For 8 crystals with the hcp structure, lattice parameter c and mean nearest-neighbour distance were calculated with AM05 using SIESTA 5.4.2. The results are given below.

| crystal | c (Å) | mean nearest-neighbour distance (Å) |
|---|---|---|
| Be | 3.55 | 2.20 |
| Ti | 4.60 | 2.85 |
| Ta | 5.07 | 2.87 |
| Nb | 5.17 | 2.84 |
| Lu | 5.37 | 3.34 |
| Tl | 5.45 | 3.41 |
| Y | 5.63 | 3.50 |
| La | 6.02 | 3.69 |

The largest value of mean nearest-neighbour distance is found for La, the smallest for Be. The two values are 3.69 Å and 2.20 Å. In general, where the mean nearest-neighbour distance is larger, the lattice parameter c is larger too. Compare Ti (mean nearest-neighbour distance 2.85 Å, lattice parameter c 4.60 Å) with Nb (mean nearest-neighbour distance 2.84 Å, lattice parameter c 5.17 Å). Here the crystal with the larger mean nearest-neighbour distance has the smaller lattice parameter c.